Using GPAW with PBEsol, the work function and density of states near the Fermi level were calculated for 13 films with (001) faces, and the results are collected in the table below.

```
crystal        crystal structure                    film  work function (eV)  DOS within 0.2 eV of the Fermi level (states/eV per atom)
TiC(001)               rock salt                  17.2 Å                4.57                                                        0.1
Ta2NbC3(001)                Immm                  14.1 Å                4.22                                                        0.4
PdAs2(001)                     –  9 Å, As at the surface                4.91                                                        0.5
Co3RuSi4(001)                  –  9 Å, Ru at the surface                4.49                                                        0.5
ZrVP(001)                   Pnma                  11.7 Å                3.89                                                        0.7
Cr2WB3(001)                    –   9 Å, W at the surface                4.48                                                        0.8
TiAl2(001)                  Cmcm                   7.5 Å                4.24                                                        0.8
W(001)                       bcc                   9.5 Å                4.29                                                        0.9
BaPb(001)                   Cmcm                   9.6 Å                2.99                                                        0.9
TiAlW(001)                  Fmm2                  20.9 Å                4.53                                                        1.0
TiNiSi(001)                 Pnma                   7.0 Å                4.03                                                        1.0
Co(001)                      fcc                  13.8 Å                4.80                                                        1.2
W2Mo3(001)                     –   8 Å, W at the surface                4.33                                                        1.3
```

Knowing the density of states near the Fermi level of a crystal here does not say much about its work function. Looking at the work function, the two ends of the range are PdAs2(001) with 4.91 eV and BaPb(001) with 2.99 eV.